## Table of maximum gap near the Fermi level and substitution energy for point defects in crystals that contain gallium

This table covers 14 point defects in crystals that contain gallium. For each crystal it gives maximum gap near the Fermi level and substitution energy, as calculated with r2SCAN in VASP.

| crystal | crystal structure | defect | max. gap near the Fermi level (eV) | substitution energy (eV) |
|---|---|---|---|---|
| GaBO3 | R-3c | Be-doped, cell of 40 atoms | 4.689 | 2.7 |
| ScAlGaInO6 | R3 | Pb-doped, cell of 40 atoms | 1.494 | 7.8 |
| Al2GaSb3 | P3m1 | P-doped, cell of 24 atoms | 0.521 | -0.2 |
| Al4GaP5 | Imm2 | Ge-doped, cell of 30 atoms | 1.834 | 2.4 |
| AlGaAsP | R3m | Sn-doped, cell of 28 atoms | 1.580 | 2.4 |
| GaHO2 | Pmn2_1 | Ge-doped, cell of 32 atoms | 3.070 | 3.0 |
| Al2Ga4P5N | C2 | Si-doped, cell of 36 atoms | 1.186 | 1.9 |
| Ga2Te3 | I4_1md | Si-doped, cell of 30 atoms | 0.772 | 1.8 |
| Ga3InP4 | Amm2 | N-doped, cell of 32 atoms | 0.527 | 1.7 |
| GaAgO2 | R-3m | S-doped, cell of 28 atoms | 1.086 | 2.9 |
| Ga3AgAs2Se2 | P-4m2 | Al-doped, cell of 32 atoms | 0.500 | -0.6 |
| Ga2CuAgTe2Se2 | C2 | Sb-doped, cell of 40 atoms | 0.426 | 1.1 |
| Ga2Te5 | I4/m | Al-doped, cell of 56 atoms | 1.294 | -0.3 |
| Ga5As4P | Cm | Hg-doped, cell of 30 atoms | 0.894 | 1.9 |

Crystals with a larger maximum gap near the Fermi level mostly have a higher substitution energy as well. The rule has exceptions. One exception is Al-doped Ga2Te5. Its maximum gap near the Fermi level of 1.294 eV exceeds the 0.772 eV of Si-doped Ga2Te3. Its substitution energy, -0.3 eV, is nevertheless lower than the 1.8 eV of Si-doped Ga2Te3. Split the table by whether the crystals contain oxygen. The 4 that do have a mean substitution energy of 4.1 eV. The others have a mean of 1.2 eV. Of the crystals in the table, Pb-doped ScAlGaInO6 has the highest substitution energy, at 7.8 eV. The lowest substitution energy belongs to Al-doped Ga3AgAs2Se2, at -0.6 eV. The energies are for neutral defects. Exchange of atoms is with the pure elements.